A table of ionisation energy and electron affinity for films with (11-20) faces

The table below lists the ionisation energy and electron affinity of 11 films with (11-20) faces, calculated with PBE in the unnamed plane-wave code.

```
crystal,crystal structure,film,ionisation energy (eV),electron affinity (eV)
YAlO3(11-20),R-3c,8.0 Å,6.4,2.48
KNaGe7(11-20),P3m1,9.4 Å,2.9,2.89
HgZnTe2(11-20),R3m,4.5 Å,5.3,3.63
GeSn(11-20),R-3m,"4.4 Å, H-capped",5.0,3.63
Zn2SeS(11-20),P3m1,5.9 Å,6.0,3.65
CdHgTeS(11-20),P3m1,4.5 Å,5.6,3.82
Cd2Hg2Te3Se(11-20),R3m,6.9 Å,5.2,4.26
ScGaIn2N4(11-20),–,"7 Å, Ga at the surface",5.6,4.33
InB3Sb2P2(11-20),R3m,9.3 Å,4.7,4.35
InCuO2(11-20),R3m,5.2 Å,4.5,4.50
ScInO3(11-20),R3c,10.9 Å,6.6,4.57
```

ScInO3(11-20) has the largest electron affinity, 4.57 eV, and YAlO3(11-20) the smallest, 2.48 eV. Knowing the ionisation energy of a crystal here tells you little about its electron affinity. Averaged over the 4 crystals that contain indium, the electron affinity is 4.44 eV. The remaining crystals average 3.48 eV.